For 9 films that contain nickel, the table gives the density of states near the Fermi level and work function as calculated with PBEsol in GPAW 26.7.0.

```
crystal           crystal structure                     film  DOS within 0.2 eV of the Fermi level (states/eV per atom)  work function (eV)
CaNi2P2(100)                 I4/mmm                    7.7 Å                                                      0.499               3.943
BaNi2As2(101)                I4/mmm                   11.6 Å                                                      0.696               4.192
CoNiSbI(11-20)                 P3m1                    5.9 Å                                                      0.641               4.439
Al2GaNi3Cu3(110)                  –  12 Å, Ga at the surface                                                      0.471               4.846
TlNi2Se2(101)                I4/mmm                   11.0 Å                                                      0.848               4.854
Al3Ni2Rh(001)                  C2/m                    6.2 Å                                                      0.456               4.877
Al2Ni3Si(110)                     –  12 Å, Si at the surface                                                      0.393               5.001
ZnNiS4(010)                  P2_1/c                    5.7 Å                                                      0.673               5.099
NiCu(100)                         –   8 Å, Cu at the surface                                                      1.172               5.172
```

With 1.172 states/eV per atom, NiCu(100) tops the table in density of states near the Fermi level, and Al2Ni3Si(110) comes last with 0.393 states/eV per atom. No consistent trend links the work function to the density of states near the Fermi level among the crystals listed. Close agreement in work function, 4.854 eV for TlNi2Se2(101) and 4.877 eV for Al3Ni2Rh(001), comes with a clear difference in density of states near the Fermi level, 0.848 states/eV per atom and 0.456 states/eV per atom.